Point defects in crystals that contain selenium and their defect formation energy, maximum shift of a host atom, gap between filled and empty levels and outward shift of the neighbours

The table below lists the defect formation energy, maximum shift of a host atom, gap between filled and empty levels and outward shift of the neighbours of 8 point defects in crystals that contain selenium, calculated with PBE in the unnamed plane-wave code.

```
crystal,crystal structure,defect,defect formation energy (eV),max. shift of a host atom (Å),gap between filled and empty levels (eV),mean outward shift of neighbours (Å)
LuYSe2F2,R-3m,"F vacancy, cell of 23 atoms",5.4,0.64,0.000,-0.261
HgCdSe2,R3m,"Cd-on-Hg antisite, cell of 28 atoms",-0.8,0.02,0.000,-0.021
W2MoSeS5,–,"W vacancy (next to 5 S and 1 Se), sheet, cell of 26 atoms",6.4,0.27,0.101,0.018
Be3CdHgSe5,Imm2,"Se-on-Hg antisite, cell of 50 atoms",1.3,0.34,1.037,0.060
InCuSe2,P-4m2,"Se vacancy, cell of 31 atoms",1.9,0.60,0.145,0.074
Zn6SeS5,Cm,"Se-on-S antisite (site 2 of 5), cell of 24 atoms",0.3,0.09,1.720,0.076
Sn4TeSe2S5,Cm,"S vacancy (site 3 of 4), cell of 23 atoms",0.9,0.52,0.314,0.093
ZnCd3Te2Se2,P3m1,"Te-on-Se antisite (next to 3 Cd and 1 Zn), cell of 32 atoms",0.5,0.12,0.092,0.121
```

Among these crystals, the Cd-on-Hg antisite in HgCdSe2 has the smallest maximum shift of a host atom (0.02 Å) and the F vacancy in LuYSe2F2 the largest (0.64 Å). Where the defect formation energy is higher, the maximum shift of a host atom is usually larger too. One pair that goes against it is the W vacancy in W2MoSeS5 (defect formation energy 6.4 eV, maximum shift of a host atom 0.27 Å) and the Se vacancy in InCuSe2 (defect formation energy 1.9 eV, maximum shift of a host atom 0.60 Å). The W vacancy in W2MoSeS5 has the higher defect formation energy, yet its maximum shift of a host atom is smaller. Averaged over the 3 crystals that contain cadmium, the maximum shift of a host atom is 0.16 Å. The remaining crystals average 0.42 Å. All defects here are neutral. Their energies assume that atoms are exchanged with the pure elements.